Crystals of space group Pmc2_1 and their calculated minimum direct gap, effective electron mass and formation energy

The table below lists the minimum direct gap, effective electron mass and formation energy of 11 crystals of space group Pmc2_1, all calculated with PBEsol in Quantum ESPRESSO.

| crystal | minimum direct gap (eV) | electron mass (mₑ) | formation energy (eV/atom) |
|---|---|---|---|
| Cu2BrCl | 0.52 | 0.2 | -0.3630 |
| InAlN2 | 1.32 | 0.2 | -0.7371 |
| GeSnSeS | 0.82 | 0.2 | -0.3781 |
| YGaN2 | 1.31 | 0.2 | -1.0274 |
| SiGeSn2N4 | 1.27 | 0.3 | -0.3197 |
| ScInN2 | 2.21 | 0.4 | -0.9043 |
| B2PN | 0.85 | 0.4 | -0.4615 |
| LiHS | 3.26 | 0.5 | -0.7975 |
| ZrSiO4 | 3.03 | 1.5 | -2.9288 |
| TaVO5 | 1.91 | 1.7 | -2.5335 |
| HfWO5 | 0.76 | 1.7 | -2.5069 |

The highest formation energy in the table belongs to SiGeSn2N4, at -0.3197 eV/atom, while ZrSiO4 has the lowest, at -2.9288 eV/atom. As a rule, though not in every case, the crystals with a larger effective electron mass are those with a lower formation energy. B2PN and YGaN2 go against this tendency: with an effective electron mass of 0.4 mₑ, B2PN exceeds YGaN2 (0.2 mₑ) in this respect, yet its formation energy, -0.4615 eV/atom, is higher than that of YGaN2, -1.0274 eV/atom. The mean formation energy is -2.6564 eV/atom among the 3 crystals that contain oxygen and -0.6236 eV/atom among those that do not.